# Density of states near the Fermi level and work function, calculated for films with (001) faces

Listed below are density of states near the Fermi level and work function of 12 films with (001) faces. All values were calculated with RPBE using GPAW. All calculations use structures relaxed with PBE.

| crystal | crystal structure | film | DOS within 0.2 eV of the Fermi level (states/eV per atom) | work function (eV) |
|---|---|---|---|---|
| TiN(001) | rock salt | 12.7 Å | 0.37 | 2.723 |
| Li3Mg2(001) | C2/m | 8.9 Å | 0.50 | 3.013 |
| TiCoSi(001) | Pnma | 10.4 Å | 1.08 | 3.605 |
| Co(001) | – | 12 Å, Co at the surface | 1.20 | 3.683 |
| YBi(001) | rock salt | 15.8 Å | 0.12 | 3.844 |
| MgPb(001) | C2/m | 5.4 Å | 0.58 | 3.853 |
| HfC(001) | rock salt | 14.0 Å | 0.14 | 3.960 |
| WSiGe(001) | Cmcm | 11.6 Å | 0.61 | 4.263 |
| Al9Ir2(001) | P2_1/c | 4.4 Å | 0.50 | 4.300 |
| NiSi(001) | Pnma | 14.1 Å | 0.43 | 4.427 |
| Fe2NiPt3(001) | P2/m | 13.2 Å | 1.00 | 4.952 |
| CuF2(001) | P2_1/c | 4.7 Å | 1.04 | 7.275 |

The table shows no clear tendency connecting density of states near the Fermi level with work function. Of all entries, CuF2(001) has the largest work function (7.275 eV) and TiN(001) the smallest (2.723 eV).